**Table of formation energy, volume per atom, shear modulus and minimum optical phonon frequency for crystals of three elements**

Calculations with PBEsol in VASP 6.6.1 gave the formation energy, volume per atom, shear modulus and minimum optical phonon frequency of 11 crystals of three elements, which are collected in the table below.

| crystal | formation energy (eV/atom) | volume per atom (Å³) | shear modulus (GPa) | min. optical phonon at Γ (cm⁻¹) |
|---|---|---|---|---|
| NaBiO3 (R3c) | -1.189 | 13.3 | 57.1 | 147.3 |
| MgZn5O6 (C2) | -1.687 | 11.8 | 40.5 | 112.5 |
| TiTa2Al9 (Fmmm) | -0.357 | 15.6 | 104.5 | 100.9 |
| HfGeSe (P4/nmm) | -1.026 | 18.3 | 79.5 | 88.8 |
| Sn3PbO8 (Cmmm) | -1.554 | 12.7 | 73.1 | 72.6 |
| RuWO5 (Amm2) | -1.646 | 12.8 | 92.0 | 69.6 |
| NiAuSn4 (P4/mmm) | -0.175 | 22.3 | 13.1 | 59.7 |
| Sb4Te5Se (C2/m) | -0.149 | 30.6 | 23.5 | 38.6 |
| Zn3Te2Se (P3m1) | -0.460 | 26.1 | 24.9 | 36.7 |
| Cs2SnI6 (Fm-3m) | -1.129 | 42.9 | 5.4 | 10.2 |
| SrAlSn (P-6m2) | -0.442 | 28.2 | 30.0 | -27.2 |

Crystals with a higher shear modulus tended to have a smaller volume per atom. This tendency did not hold for TiTa2Al9 and MgZn5O6. Although TiTa2Al9 had the higher shear modulus (104.5 GPa against 40.5 GPa), its volume per atom of 15.6 Å³ was larger than the 11.8 Å³ of MgZn5O6. A mean shear modulus of 30.4 GPa was found for the 4 crystals that contain tin, against 60.3 GPa for the rest. The shear modulus ranged from 5.4 GPa for Cs2SnI6 to 104.5 GPa for TiTa2Al9.

Where the table gave a phonon frequency below zero, this was to be read as an imaginary frequency, and it showed that the structure was unstable in this form.